Poisson's ratio, longitudinal speed of sound and maximum zone-centre phonon frequency without LO shift for a set of crystals that contain nitrogen

Using PET-OMAD-S in UPET, we obtained the Poisson's ratio, longitudinal speed of sound and maximum zone-centre phonon frequency without LO shift of 9 crystals that contain nitrogen. The table shows them. The mean atomic mass is not a calculated result. It follows from the formula.

```json
[
  {"crystal": "BaSrIN (R3m)", "Poisson's ratio": 0.273, "longitudinal speed of sound (km/s)": 3.5, "mean atomic mass (u)": 91, "max. phonon at Γ, no LO shift (cm⁻¹)": 325.4},
  {"crystal": "TaNb3V2N6 (P-62m)", "Poisson's ratio": 0.226, "longitudinal speed of sound (km/s)": 8.0, "mean atomic mass (u)": 54, "max. phonon at Γ, no LO shift (cm⁻¹)": 651.1},
  {"crystal": "YScAlN3 (C2/m)", "Poisson's ratio": 0.202, "longitudinal speed of sound (km/s)": 8.4, "mean atomic mass (u)": 34, "max. phonon at Γ, no LO shift (cm⁻¹)": 751.3},
  {"crystal": "TaNbVN3 (Amm2)", "Poisson's ratio": 0.227, "longitudinal speed of sound (km/s)": 7.5, "mean atomic mass (u)": 61, "max. phonon at Γ, no LO shift (cm⁻¹)": 612.0},
  {"crystal": "Hf5Nb3N8 (P2/m)", "Poisson's ratio": 0.268, "longitudinal speed of sound (km/s)": 6.2, "mean atomic mass (u)": 80, "max. phonon at Γ, no LO shift (cm⁻¹)": 593.0},
  {"crystal": "Al5GaN6 (Pm)", "Poisson's ratio": 0.256, "longitudinal speed of sound (km/s)": 9.5, "mean atomic mass (u)": 24, "max. phonon at Γ, no LO shift (cm⁻¹)": 770.7},
  {"crystal": "Sc2ZnSnN4 (Pm)", "Poisson's ratio": 0.347, "longitudinal speed of sound (km/s)": 6.3, "mean atomic mass (u)": 41, "max. phonon at Γ, no LO shift (cm⁻¹)": 657.3},
  {"crystal": "Sc2GaN3 (I4/mmm)", "Poisson's ratio": 0.207, "longitudinal speed of sound (km/s)": 8.8, "mean atomic mass (u)": 34, "max. phonon at Γ, no LO shift (cm⁻¹)": 665.8},
  {"crystal": "Al5As2PN2 (R3m)", "Poisson's ratio": 0.340, "longitudinal speed of sound (km/s)": 6.4, "mean atomic mass (u)": 34, "max. phonon at Γ, no LO shift (cm⁻¹)": 692.6}
]
```

The highest Poisson's ratio in the table belongs to Sc2ZnSnN4 (0.347). The lowest Poisson's ratio belongs to YScAlN3 (0.202). Crystals with a higher longitudinal speed of sound tend to have a lower Poisson's ratio. Al5GaN6 and TaNb3V2N6 go against this trend. The longitudinal speed of sound of Al5GaN6 is higher (9.5 km/s against 8.0 km/s). Yet its Poisson's ratio is higher: 0.256 against 0.226.